### Crystals that contain fluorine compared by volume per atom, band gap and density

This table holds volume per atom, band gap and density for 11 crystals that contain fluorine. The values come from PBEsol calculations in SIESTA. Unlike the other columns, the mean atomic mass follows directly from the formula.

\begin{tabular}{lrrrrr}
\hline
crystal & structure & volume per atom (Å³) & band gap (eV) & mean atomic mass (u) & density (g/cm³) \\
\hline
CsNaF2 & P4/mmm & 21.50 & 4.0 & 48.47 & 3.74 \\
CsTlF3 & Fm-3m & 21.19 & 1.6 & 78.86 & 6.18 \\
BaF2 & fluorite & 19.43 & 6.8 & 58.44 & 4.99 \\
YInF6 & P4/mmm & 19.23 & 4.0 & 39.71 & 3.43 \\
SnClF & P4/nmm & 19.13 & 2.4 & 57.72 & 5.01 \\
Ca2ClF3 & R3m & 16.64 & 6.0 & 28.77 & 2.87 \\
KAgF3 & cubic perovskite & 16.18 & 0.0 & 40.79 & 4.19 \\
Li2AgF4 & Cmmm & 12.22 & 0.0 & 28.25 & 3.84 \\
Li2F & CdI2 type & 11.94 & 0.0 & 10.96 & 1.52 \\
LiLuF4 & I4\_1/a & 11.55 & 7.3 & 42.98 & 6.18 \\
FeNiF4 & Cmmm & 11.52 & 0.0 & 31.75 & 4.58 \\
\hline
\end{tabular}

Crystals with a larger volume per atom mostly have a higher mean atomic mass. Ca2ClF3 runs against this: its volume per atom is larger than that of LiLuF4 (16.64 Å³ against 11.55 Å³), but its mean atomic mass is lower (28.77 u against 42.98 u). Mean volume per atom: 11.90 Å³ for the 3 crystals that contain lithium, 18.10 Å³ for the rest. CsNaF2 has the largest volume per atom in the table (21.50 Å³), and FeNiF4 has the smallest (11.52 Å³). CsNaF2 (21.50 Å³) and CsTlF3 (21.19 Å³) nearly match in volume per atom. In mean atomic mass they differ clearly, 48.47 u against 78.86 u.